## Overview of crystals that contain titanium with calculated formation energy, mean nearest-neighbour distance and density

The values in this table come from PET-OMAD-S calculations in UPET 0.3.1 and cover the formation energy, mean nearest-neighbour distance and density of 13 crystals that contain titanium. Unlike the other columns, the mean atomic mass requires no calculation beyond the formula.

| crystal | structure | mean atomic mass (u) | formation energy (eV/atom) | mean nearest-neighbour distance (Å) | density (g/cm³) |
|---|---|---|---|---|---|
| Ti4CN | I-4m2 | 36 | -1.088 | 2.0531 | 4.7 |
| TiAl | P3m1 | 37 | -0.110 | 2.7875 | 3.8 |
| TiNb2Al9 | C2/m | 40 | -0.415 | 2.6958 | 4.2 |
| Ti3TaAl8 | Cm | 45 | -0.395 | 2.7000 | 4.8 |
| Ti3TaSi8 | Pmm2 | 46 | -0.610 | 2.4934 | 5.4 |
| HfTi2SiS8 | Pmmm | 47 | -1.069 | 2.3532 | 4.0 |
| Ti2BrN | P-6m2 | 47 | -1.059 | 2.2900 | 6.0 |
| ZrTi5 | P-62m | 55 | 0.024 | 2.8798 | 5.2 |
| Ba2TiVS6 | P-3m1 | 57 | -1.587 | 2.5598 | 4.4 |
| HfTiSi2 | R-3m | 71 | -0.539 | 2.5497 | 6.8 |
| TiWSn4 | Fdd2 | 118 | -0.099 | 2.8072 | 9.4 |
| TiW3 | Cmmm | 150 | -0.019 | 2.7240 | 15.9 |
| TiW7 | Pm-3 | 167 | 0.066 | 2.5816 | 17.4 |

The highest formation energy belongs to TiW7 (0.066 eV/atom), the lowest to Ba2TiVS6 (-1.587 eV/atom). Ranking the crystals by formation energy and by mean nearest-neighbour distance gives broadly similar orders, with a higher formation energy usually meaning a larger mean nearest-neighbour distance.

TiW7 departs from this tendency: its formation energy is higher than that of TiAl (0.066 eV/atom against -0.110 eV/atom), yet its mean nearest-neighbour distance is smaller (2.5816 Å against 2.7875 Å). The 3 crystals that contain tungsten have a mean formation energy of -0.017 eV/atom, the others a mean of -0.685 eV/atom.